### Calculated band gap and effective hole mass of crystals that contain nitrogen

For 8 crystals that contain nitrogen, the band gap and effective hole mass below were computed with revPBE using Quantum ESPRESSO 7.5. Each structure was first relaxed with PBEsol. The column of mean atomic mass is taken from the formula alone.

| crystal | structure | band gap (eV) | hole mass (mₑ) | mean atomic mass (u) |
|---|---|---|---|---|
| ScN | P6_3/mmc | 0.5 | 0.35 | 29 |
| Al2InB2N5 | R3m | 1.0 | 0.71 | 26 |
| Ga5InN6 | Cm | 1.4 | 0.42 | 46 |
| Sc3Al3In2N8 | Cm | 1.7 | 0.63 | 35 |
| Si3Ge3N8 | R-3m | 1.8 | 0.66 | 30 |
| YAl2GaN4 | P-42m | 2.0 | 1.59 | 34 |
| SiGe5N8 | R-3m | 2.3 | 0.78 | 36 |
| TiGeN2O | Cc | 2.7 | 1.97 | 33 |

The band gap is largest for TiGeN2O, at 2.7 eV, and smallest for ScN, at 0.5 eV. Broadly, band gap and effective hole mass rise together, so a larger band gap usually means a larger effective hole mass. The trend fails for Sc3Al3In2N8 against Al2InB2N5. With the larger band gap (1.7 eV against 1.0 eV), Sc3Al3In2N8 has the smaller effective hole mass (0.63 mₑ against 0.71 mₑ). Averaged over the 3 crystals that contain germanium, the band gap is 2.3 eV, against 1.3 eV for the remainder.

Band gaps from revPBE are usually smaller than measured ones.